### Minimum direct gap and effective hole mass of crystals that contain sulfur

We calculated the minimum direct gap and effective hole mass of 8 crystals that contain sulfur with rVV10, running the calculations in Quantum ESPRESSO. The table gathers the results. The geometry of each crystal comes from an earlier relaxation with PBE+D3(BJ), a separate method. Note the difference in origin: the mean atomic mass follows from the formula, not from the calculations.

```
crystal  structure  minimum direct gap (eV)  mean atomic mass (u)  hole mass (mₑ)
Al4Se3S       P3m1                      2.2                  47.1           0.436
MoS2      P6_3/mmc                      1.7                  53.4           0.708
ZrSnS4        P3m1                      1.5                  56.4           0.839
GaInS2         R3m                      0.8                  62.2           0.262
HfSnS4        P3m1                      1.5                  70.9           0.859
Mo4Se7S         Pm                      1.0                  80.7           0.906
HfPtS4        P2/m                      0.9                  83.6           0.575
In4Se3S       P3m1                      0.3                  91.0           0.121
```

Scanning the minimum direct gap column, you will find the largest value for Al4Se3S, at 2.2 eV, and the smallest for In4Se3S, at 0.3 eV. A crystal with a higher mean atomic mass will, more often than not, have a smaller minimum direct gap. The trend breaks for Mo4Se7S and GaInS2: Mo4Se7S has a higher mean atomic mass (80.7 u, against 62.2 u for GaInS2), but the minimum direct gap of Mo4Se7S is larger, at 1.0 eV against 0.8 eV.